Calculations with r2SCAN, carried out in VASP, provide the density of states near the Fermi level and change in volume per atom of the 18 point defects in crystals that contain silver listed in the table below.

```
crystal	crystal structure	defect	DOS within 0.4 eV of the Fermi level (states/eV per atom)	change in volume (%)
Ag2F	CdI2 type	Bi-doped, cell of 27 atoms	0.148	3.2
Al5Cu3Ag2	Cm	16.7% Pt	0.202	-0.8
InAgSe2	R-3m	Sn-doped, cell of 28 atoms	0.185	0.1
Ag	R-3m	3.7% Au	0.258	-0.2
Ag2Pt3	C2/m	12.5% Cd	0.743	0.6
AlAg4	R-3m	6.25% In	0.280	1.9
Ta2Cu3Ag	P3m1	12.5% W	0.540	-0.8
Cu4Ag3Pt	Pmm2	25% Pd	0.342	3.3
Ag12Sn3Sb	Pmm2	8.33% Mg	0.242	0.7
MgAgSb	half-Heusler	Si-doped, cell of 24 atoms	0.130	-2.6
Ag3Sb	Pmm2	8.33% Zn	0.296	0.0
Hf2Ag	I4/mmm	25% Sc	0.606	0.6
Zr2Ag	I4/mmm	11.1% In	0.720	1.1
Cu2AgPt	Pmm2	25% Mn	0.316	2.9
In2Ag3Sn	P4/mmm	Hg-doped, cell of 24 atoms	0.317	-0.2
AgAu	WC type	12.5% Cd	0.261	0.9
In2Ag	I4/mcm	12.5% Cd	0.372	1.3
CuAg2Sn	Pmm2	25% Au	0.250	2.2
```

Among these crystals, the change in volume per atom is largest for Cu4Ag3Pt with 25% Pd (3.3 %) and smallest for Si-doped MgAgSb (−2.6 %). No clear connection between the density of states near the Fermi level and the change in volume per atom can be discerned in these data. Among the 3 crystals that contain platinum, the change in volume per atom averages 2.3 %, whereas the remaining crystals average 0.5 %. A similar density of states near the Fermi level, 0.316 states/eV per atom for Cu2AgPt with 25% Mn and 0.317 states/eV per atom for Hg-doped In2Ag3Sn, does not imply a similar change in volume per atom: the values are 2.9 % and −0.2 %.